# A comparison of density and mean nearest-neighbour distance in crystals of space group Cm

The 7 crystals of space group Cm considered here were each calculated with PET-MAD-S 1.6, using UPET, and their density and mean nearest-neighbour distance are collected in the table.

```
crystal	density (g/cm³)	mean nearest-neighbour distance (Å)
Mg5Se2S3	2.59	2.4766
Cs2RbKS6	3.06	2.5892
KPTeH2O3	3.08	1.5533
Ge2Sb2Se5	5.36	2.6185
Cd10Te8SeS	5.59	2.7588
Ni2PI	6.49	2.3051
SrHfAs6	6.57	2.5768
```

SrHfAs6 shows the highest density in the set, 6.57 g/cm³, while the lowest density, 2.59 g/cm³, is found for Mg5Se2S3. No clear relation between mean nearest-neighbour distance and density is apparent in this table. The mean density is 3.75 g/cm³ for the 3 entries that contain sulfur and 5.38 g/cm³ for all other entries. Cs2RbKS6 and Ge2Sb2Se5 have nearly the same mean nearest-neighbour distance (2.5892 Å and 2.6185 Å), yet their density values differ clearly, at 3.06 g/cm³ against 5.36 g/cm³.